We calculate the mean nearest-neighbour distance and surface energy of 13 films with (001) faces that contain silicon with SevenNet-0 in SevenNet 0.13.0, and the following table reports the results.

\begin{tabular}{lrrrr}
\hline
crystal & crystal structure & film & mean nearest-neighbour distance (Å) & surface energy (J/m²) \\
\hline
TiNiSi(001) & Pnma & 3.5 Å & 2.37 & 2.10 \\
W2MoSi6(001) & Immm & 14.5 Å & 2.58 & 1.92 \\
CrSi(001) & P2\_13 & 4.5 Å & 2.24 & 1.70 \\
Ta2NbSi6(001) & C222 & 13.1 Å & 2.56 & 1.56 \\
TiSi2(001) & Cmcm & 5.3 Å & 2.47 & 1.52 \\
SiGeO4(001) & P2\_1 & 7.1 Å & 1.63 & 1.44 \\
TaSi2(001) & I4/mmm & 8.2 Å & 2.64 & 1.37 \\
MgSiO3(001) & C2/m & 5.5 Å & 1.70 & 1.19 \\
PdSi(001) & P4/nmm & 15.1 Å & 2.45 & 1.14 \\
NiRuSiGe(001) & P2\_1/m & 6.5 Å & 2.36 & 1.02 \\
CoIrSi2(001) & P2\_1 & 18.5 Å & 2.35 & 0.65 \\
CsSi(001) & Cmcm & 5.8 Å & 3.06 & 0.38 \\
Sr3SiO(001) & Pnma & 7.0 Å & 2.62 & 0.27 \\
\hline
\end{tabular}

We find no clear connection between the mean nearest-neighbour distance and the surface energy of these crystals. CsSi(001) shows the largest mean nearest-neighbour distance in the table (3.06 Å), while SiGeO4(001) shows the smallest (1.63 Å).